**Calculated mean nearest-neighbour distance, minimum direct gap and ionisation energy of films that contain oxygen**

In the following table, 12 films that contain oxygen are compared by their mean nearest-neighbour distance, minimum direct gap and ionisation energy, as calculated with PBEsol in SIESTA 5.4.2.

| crystal | crystal structure | film | mean nearest-neighbour distance (Å) | minimum direct gap (eV) | ionisation energy (eV) |
|---|---|---|---|---|---|
| GeO2(0001) | P3_221 | 9.5 Å | 1.763 | 3.3 | 8.11 |
| ZrO2(100) | P4_2/mnm | 7.4 Å | 2.017 | 3.6 | 7.31 |
| HfO2(100) | Pca2_1 | 10.4 Å | 1.999 | 4.1 | 7.07 |
| LaNbO4(001) | I4_1/a | 5.9 Å | 1.949 | 4.0 | 6.62 |
| Si4SeO7(110) | – | 12 Å, Se at the surface | 1.673 | 2.6 | 6.45 |
| Lu2O3(0001) | P-3m1 | 5.6 Å | 2.228 | 3.6 | 6.39 |
| YClO(100) | P4/nmm | 7.8 Å | 2.385 | 4.9 | 5.95 |
| ZnO(110) | zinc blende | 9.7 Å | 1.928 | 1.4 | 5.89 |
| ZnCdO2(11-20) | R3m | 5.1 Å | 1.959 | 1.2 | 5.73 |
| Ta2O5(001) | C2/m | 3.4 Å | 1.945 | 0.9 | 4.96 |
| Na2O(111) | – | 13 Å, Na at the surface | 2.399 | 1.8 | 2.77 |
| CsCuO(100) | Cmcm | 11.8 Å | 2.179 | 1.1 | 2.05 |

Among these crystals, GeO2(0001) shows the highest ionisation energy (8.11 eV), while CsCuO(100) shows the lowest (2.05 eV). As a rule, though with some exceptions, the ionisation energy is higher for crystals whose minimum direct gap is larger. Compared with GeO2(0001), YClO(100) has a larger minimum direct gap (4.9 eV versus 3.3 eV) but a lower ionisation energy (5.95 eV versus 8.11 eV), contrary to the general pattern.